# Crystals of space group P-3m1: Fermi velocity and density of states near the Fermi level

For 6 crystals of space group P-3m1, Fermi velocity and density of states near the Fermi level were calculated with LDA using GPAW. The results are tabulated below. Structural relaxation preceded these calculations and was done with rev-vdW-DF2. The mean atomic mass is not a calculated result but follows from the formula.

| crystal | mean Fermi velocity (×10⁵ m/s) | mean atomic mass (u) | DOS within 0.2 eV of the Fermi level (states/eV per atom) |
|---|---|---|---|
| B2PN | 9.6 | 17 | 0.3 |
| B2SbN | 9.4 | 39 | 0.3 |
| P | 6.9 | 31 | 0.2 |
| CrTe2 | 4.9 | 102 | 0.5 |
| FeBr2 | 1.1 | 72 | 1.0 |
| FeI2 | 0.9 | 103 | 1.3 |

Crystals with a higher density of states near the Fermi level mostly have a higher mean atomic mass. An exception: the density of states near the Fermi level of B2PN is higher than that of P (0.3 states/eV per atom against 0.2 states/eV per atom), whereas its mean atomic mass is lower (17 u against 31 u). The highest density of states near the Fermi level is found for FeI2 and the lowest density of states near the Fermi level for P, at 1.3 states/eV per atom and 0.2 states/eV per atom.